# Calculated electronic permittivity and band gap of crystals that contain indium

We start with 12 crystals that contain indium. Their electronic permittivity and band gap were calculated with r2SCAN in the unnamed plane-wave code, and the table shows the results. Before these calculations, the structures had been relaxed with another method, PBE. The mean atomic mass in the table is not a calculated result. It follows directly from the chemical formula.

```
crystal     structure  electronic relative permittivity  band gap (eV)  mean atomic mass (u)
LiInTl2F6       Fm-3m                              2.94          4.545                    64
MgIn2S4        spinel                              5.64          2.178                    55
YScInN3          P3m1                              8.27          1.590                    48
ScAlIn2N4          Cm                              6.07          1.479                    45
YScAlInN4          Cm                              5.93          2.042                    41
ScAlGaInN4         Pm                              5.77          2.305                    39
Sc3GaInN5          Cm                              8.68          1.864                    39
Al3GaIn2N6         P1                              5.36          2.283                    39
Al2Ga3InN6      P-4m2                              5.53          1.747                    38
KInF4           I-4m2                              2.03          4.719                    38
Al3Ga2InN6         P1                              5.09          2.682                    35
ScAl2InN4          Pm                              5.45          2.537                    34
```

A larger band gap and a lower electronic permittivity tend to go together in these crystals, even if not every crystal fits the pattern. Not every pair follows this pattern. Compare YScAlInN4 and Al2Ga3InN6: YScAlInN4 has the larger band gap, 2.042 eV to 1.747 eV, and still its electronic permittivity, 5.93, is higher than the 5.53 of Al2Ga3InN6. The electronic permittivity is highest for Sc3GaInN5 (8.68) and lowest for KInF4 (2.03).